## Calculated values of change in volume per atom and distance to the site's neighbours for point defects in crystals that contain selenium

The following table gives calculated values of the change in volume per atom and distance to the site's neighbours for 9 point defects in crystals that contain selenium. All calculations were carried out with PBE+D3(BJ) in VASP 6.6.1.

| crystal | crystal structure | defect | change in volume (%) | mean distance to neighbours (Å) |
|---|---|---|---|---|
| Se | P3_221 | 5.56% P | −3.24 | 2.3169 |
| In2SeS | P3m1 | Zn-doped, cell of 32 atoms | −1.94 | 2.5116 |
| Sb4SeS5 | Cm | Ti-doped, cell of 30 atoms | −1.20 | 2.5238 |
| Mo2TeSe3 | Pmm2 | 16.7% As | −2.31 | 2.5393 |
| SnSeS | P-3m1 | 25% Ta | −4.09 | 2.5833 |
| Sn3Se5S | P3m1 | P-doped, cell of 36 atoms | −1.82 | 2.6082 |
| Pt2Se3S | P3m1 | 8.33% I | 2.49 | 2.6864 |
| In4Se3S | C2/m | 6.25% Pb | 1.32 | 2.8371 |
| NbW2MoSe8 | Pmm2 | 6.25% Sb | 1.21 | 2.8493 |

Of all the crystals listed, Pt2Se3S with 8.33% I had the largest change in volume per atom and SnSeS with 25% Ta the smallest. Crystals with a larger distance to the site's neighbours tended to have a larger change in volume per atom as well. An exception was found in SnSeS with 25% Ta and Zn-doped In2SeS. Although the distance to the site's neighbours was larger for SnSeS with 25% Ta (2.5833 Å) than for Zn-doped In2SeS (2.5116 Å), the change in volume per atom of SnSeS with 25% Ta was smaller: −4.09 % against −1.94 %.